Listed below are 7 crystals that contain zinc with their Young's modulus, density and transverse speed of sound, as computed with PET-OMat-S in UPET.

```
crystal             Young's modulus (GPa)  density (g/cm³)  transverse speed of sound (km/s)
Cs3K9Zn2Se8 (Cm)                       21            3.204                              1.61
Zn4Be2TeSe3S2 (Cm)                     82            4.623                              2.64
Mg14ZnIn (Amm2)                        44            2.428                              2.65
MgZnCd2Te4 (Pmm2)                      38            5.022                              1.68
MgZn4S5 (R3m)                          78            3.566                              2.91
ZnSnN2 (P3m1)                         161            6.267                              3.16
Mg3ZnSe4 (R-3m)                        78            4.587                              2.56
```

Crystals with a higher transverse speed of sound generally have a higher Young's modulus as well. Although Mg14ZnIn has a higher transverse speed of sound than Mg3ZnSe4 (2.65 km/s and 2.56 km/s), its Young's modulus of 44 GPa is lower than the 78 GPa of Mg3ZnSe4. Of the crystals listed, ZnSnN2 has the highest transverse speed of sound (3.16 km/s) and Cs3K9Zn2Se8 the lowest (1.61 km/s).